## Crystals of three elements: magnetocrystalline anisotropy energy, orbital moment of the most magnetic element and maximum atomic spin moment

For 10 crystals of three elements, the magnetocrystalline anisotropy energy, orbital moment of the most magnetic element and maximum atomic spin moment were calculated in VASP at the PBEsol level and are listed in the table. Only the mean atomic mass is not a calculated value. It is derived from the formula.

\begin{tabular}{lrrrrr}
\hline
crystal & structure & magnetic anisotropy, positive for an easy axis (meV/atom) & orbital moment of the most magnetic element (μB) & max. spin moment of an atom (μB) & mean atomic mass (u) \\
\hline
Mn3FeIr12 & Im-3m & 0.000 & 0.1280 & 2.475 & 158 \\
Fe2CoPd & I4/mmm & 0.077 & 0.0595 & 2.675 & 69 \\
Mn4Co3Pd & P4/mmm & 0.029 & 0.0106 & 3.382 & 63 \\
ZnFeCo2 & Heusler & 0.000 & 0.0493 & 2.579 & 60 \\
InFe6Si & R-3m & 0.008 & 0.0451 & 2.415 & 60 \\
FeCo4Ni3 & P-6m2 & 0.036 & 0.0472 & 2.480 & 58 \\
FeCoNi2 & P4/mmm & 0.018 & 0.0508 & 2.691 & 58 \\
Mn12AlGa3 & Im-3m & 0.000 & 0.0081 & 1.461 & 56 \\
Mn6AlGa & P4/mmm & -0.069 & 0.0050 & 1.010 & 53 \\
MnNiSi & P6\_3/mmc & -0.003 & 0.0107 & 2.274 & 47 \\
\hline
\end{tabular}

Fe2CoPd has the highest magnetocrystalline anisotropy energy, at 0.077 meV/atom. Mn6AlGa has the lowest, at -0.069 meV/atom. The maximum atomic spin moment mostly follows the magnetocrystalline anisotropy energy. A crystal whose magnetocrystalline anisotropy energy is higher usually also has a larger maximum atomic spin moment. Fe2CoPd and Mn4Co3Pd break the pattern. Fe2CoPd has the higher magnetocrystalline anisotropy energy, 0.077 meV/atom to 0.029 meV/atom, but its maximum atomic spin moment is smaller, 2.675 μB to 3.382 μB. Crystals that contain cobalt (5 of them) average 0.032 meV/atom in magnetocrystalline anisotropy energy, compared with -0.013 meV/atom for the remaining entries.